The table lists minimum direct gap, bulk modulus and estimated Vickers hardness for 9 crystals that contain gallium, calculated with LDA in CP2K.

| crystal | structure | minimum direct gap (eV) | bulk modulus (GPa) | estimated Vickers hardness (GPa) |
|---|---|---|---|---|
| Ga4SbAsP2 | P-42m | 0.248 | 75.12 | 6.99 |
| AlGaSbP | P3m1 | 0.269 | 66.20 | 5.47 |
| AlGa4Sb5 | Imm2 | 0.392 | 56.13 | 5.15 |
| Ga2PN | P-4m2 | 0.529 | 128.22 | 10.66 |
| AlGa2As3 | I-4m2 | 0.874 | 73.78 | 6.77 |
| Ga3InP4 | P-43m | 1.127 | 84.32 | 7.33 |
| Ga3AsP2 | P3m1 | 1.153 | 84.16 | 7.95 |
| Al2GaAs2P | I-4m2 | 1.365 | 78.87 | 6.94 |
| GaN | zinc blende | 1.816 | 198.50 | 16.61 |

On the whole, estimated Vickers hardness follows bulk modulus. Entries with a higher bulk modulus mostly show a higher estimated Vickers hardness. Compare Ga3InP4 (bulk modulus 84.32 GPa, estimated Vickers hardness 7.33 GPa) with Ga3AsP2 (bulk modulus 84.16 GPa, estimated Vickers hardness 7.95 GPa). Here the crystal with the higher bulk modulus has the lower estimated Vickers hardness. Bulk modulus ranges from 56.13 GPa for AlGa4Sb5 to 198.50 GPa for GaN.